### Band gap and volume per atom of crystals that contain strontium

This table contains 10 crystals that contain strontium with their band gap and volume per atom, calculated with PBEsol in CP2K 2026.2. Unlike the other columns, mean atomic mass does not come from the calculations but from the formula.

| crystal | structure | band gap (eV) | volume per atom (Å³) | mean atomic mass (u) |
|---|---|---|---|---|
| SrMg2O3 | Immm | 3.21 | 12.255 | 30.70 |
| SrCa | P4/mmm | 0.00 | 47.899 | 63.85 |
| SrNiAgP2 | I-4m2 | 0.00 | 17.016 | 63.23 |
| SrTiNiAs2 | I-4m2 | 0.00 | 19.925 | 68.80 |
| SrLiGaP2 | I-4m2 | 0.72 | 19.553 | 45.25 |
| BaSrMoO4 | I4mm | 0.00 | 14.862 | 54.99 |
| SrTaP2Cl | Ima2 | 0.00 | 22.974 | 73.19 |
| Sr2SnPbO6 | C2/m | 0.95 | 14.464 | 59.71 |
| SrSb | P-62m | 0.00 | 36.982 | 104.69 |
| SrHfO3 | Cmcm | 3.96 | 13.482 | 62.82 |

Crystals with a larger band gap tend to have a smaller volume per atom. SrLiGaP2 departs from the tendency relative to BaSrMoO4: band gap 0.72 eV against 0.00 eV, volume per atom 19.553 Å³ against 14.862 Å³. Its volume per atom is thus larger although its band gap is larger. The 4 crystals that contain oxygen have a mean volume per atom of 13.766 Å³. For the others, the mean is 27.392 Å³. With PBEsol, calculated band gaps tend to be smaller than those measured.